Calculations with PBE in GPAW give the maximum atomic spin moment and maximum shift of a host atom for each of the 16 point defects in crystals that contain phosphorus in the table.

```
crystal   crystal structure                                            defect  max. spin moment of an atom (μB)  max. shift of a host atom (Å)
K4ZnP2                 R-3m                      Zn vacancy, cell of 27 atoms                             0.268                          0.147
Al4As3P                Pmm2                       P vacancy, cell of 31 atoms                             0.079                          0.287
MnPS3                     –               Mn vacancy, sheet, cell of 29 atoms                             4.076                          0.182
BP                        –                B vacancy, sheet, cell of 31 atoms                             0.111                          0.080
Ca3PI3                Pm-3m                       I vacancy, cell of 27 atoms                             0.020                          0.124
Cu3PS4               Pmn2_1                  P interstitial, cell of 33 atoms                             0.122                          0.988
AlP             zinc blende                       P vacancy, cell of 53 atoms                             0.045                          0.146
B6P                    R-3m                       P vacancy, cell of 27 atoms                             0.243                          0.044
AlB4P5                   Cm         P vacancy (site 4 of 5), cell of 29 atoms                             0.069                          0.401
B4SbP3                P-43m                       P vacancy, cell of 31 atoms                             0.033                          0.232
As4P3Br3                  –  P vacancy (site 2 of 3), sheet, cell of 29 atoms                             0.123                          1.988
Al3As2P                Imm2                      As vacancy, cell of 29 atoms                             0.059                          0.500
BPO4                    I-4                       P vacancy, cell of 29 atoms                             0.145                          0.867
Al2PN                   R3m                       P vacancy, cell of 27 atoms                             0.121                          0.357
Al5As4P                 R3m        Al vacancy (site 3 of 5), cell of 29 atoms                             0.094                          0.173
Mn2AsPS6                  –               Mn vacancy, sheet, cell of 29 atoms                             2.542                          0.345
```

Comparing the maximum atomic spin moment with the maximum shift of a host atom, no clear pattern appears in these data. Among the crystals, 3 contain sulfur. Their mean maximum atomic spin moment is 2.247 μB, while the other crystals have a mean of 0.108 μB.